Films that contain scandium: ionisation energy and band gap

The ionisation energy and band gap given here for 6 films that contain scandium are results of SCAN calculations carried out with VASP. The calculations were based on structures previously relaxed with r2SCAN.

| crystal | crystal structure | film | ionisation energy (eV) | band gap (eV) |
|---|---|---|---|---|
| ScAlO3(11-20) | R3c | 10.1 Å | 6.936 | 4.4 |
| ScInN2(110) | P4/mmm | 9.1 Å | 3.915 | 0.2 |
| Sc2InN3(10-10) | P-3m1 | 8.4 Å | 3.762 | 0.4 |
| YScN2(100) | P4/nmm | 10.1 Å | 3.085 | 0.9 |
| ScInO3(0001) | R-3 | 19.1 Å | 6.425 | 3.4 |
| ScAsO4(110) | I4_1/amd | 4.8 Å | 8.236 | 3.9 |

A tendency is seen for the band gap to be larger in crystals whose ionisation energy is higher. This does not hold for ScInN2(110) and YScN2(100). The ionisation energy of ScInN2(110) is higher, 3.915 eV against 3.085 eV, while its band gap is smaller, 0.2 eV against 0.9 eV. An ionisation energy of 8.236 eV is calculated for ScAsO4(110), the highest value in the table. The lowest, 3.085 eV, belongs to YScN2(100). The mean ionisation energy is 7.199 eV for the 3 crystals that contain oxygen and 3.587 eV for all others in the table.